Electron affinity, surface energy and minimum direct gap in films that contain germanium

Using PBEsol as implemented in PySCF, the electron affinity, surface energy and minimum direct gap were computed for 8 films that contain germanium. The table summarizes these values.

| crystal | crystal structure | film | electron affinity (eV) | surface energy (J/m²) | minimum direct gap (eV) |
|---|---|---|---|---|---|
| Ge2Sb2Te5(100) | P-1 | 10.2 Å | 4.377 | 0.25 | 0.39 |
| Ge2SnSe3(010) | Cm | 6.0 Å | 3.961 | 0.44 | 0.62 |
| GeSnTeS(11-20) | R3m | 6.2 Å | 4.102 | 0.44 | 0.47 |
| Ge2SnSe2S(11-20) | P3m1 | 5.9 Å | 4.031 | 0.47 | 0.71 |
| Ge2TeS(11-20) | R3m | 6.0 Å | 4.357 | 0.47 | 0.61 |
| SiGe2Pb(11-20) | R3m | 4.2 Å | 4.547 | 0.62 | 0.64 |
| SiGePbC(11-20) | P3m1 | 3.8 Å | 3.826 | 0.76 | 0.81 |
| SnGeSiC(11-20) | R3m | 3.7 Å | 3.996 | 0.93 | 0.95 |

The highest surface energy in the table belongs to SnGeSiC(11-20) (0.93 J/m²), while Ge2Sb2Te5(100) has the lowest (0.25 J/m²). Crystals with a higher surface energy tend to have a larger minimum direct gap as well, although the relation is not strict. A case that does not fit is that of Ge2TeS(11-20) and Ge2SnSe3(010). The surface energy is 0.47 J/m² for Ge2TeS(11-20) and 0.44 J/m² for Ge2SnSe3(010), and the minimum direct gap is 0.61 eV and 0.62 eV, so the crystal with the higher surface energy here has the smaller minimum direct gap.